## Crystals that contain silicon, shear modulus, mean nearest-neighbour distance and entropy at 298 K from calculation

Table contents: shear modulus, mean nearest-neighbour distance and entropy at 298 K of 11 crystals that contain silicon, from PET-OMAD-S calculations performed with UPET 0.3.1.

```
crystal                shear modulus (GPa)  mean nearest-neighbour distance (Å)  entropy at 298 K (J/(K·mol of atoms))
TiNiSi (half-Heusler)                   96                                 2.39                                  21.76
NiSiGe (half-Heusler)                   39                                 2.39                                  27.08
HfPtSi (Pnma)                           93                                 2.55                                  32.20
Si3GeO8 (Cmmm)                         186                                 1.78                                   9.70
SiSn2 (I4_1/amd)                        24                                 2.79                                  42.98
BaMg2Si2 (I4/mmm)                       41                                 2.77                                  30.89
SiC7 (P-43m)                           310                                 1.62                                   4.54
PdPtSi (half-Heusler)                   41                                 2.45                                  31.50
Li2Al2SiGe (P-4m2)                      48                                 2.56                                  22.92
Si7Sn (Amm2)                            41                                 2.38                                  23.48
SrSi2 (P4_332)                          31                                 2.66                                  29.92
```

The entropy at 298 K ranges from 4.54 J/(K·mol of atoms) for SiC7 to 42.98 J/(K·mol of atoms) for SiSn2. The data show a general trend of entropy at 298 K rising with mean nearest-neighbour distance. Compared with HfPtSi, BaMg2Si2 has a larger mean nearest-neighbour distance (2.77 Å against 2.55 Å), while its entropy at 298 K is lower (30.89 J/(K·mol of atoms) against 32.20 J/(K·mol of atoms)).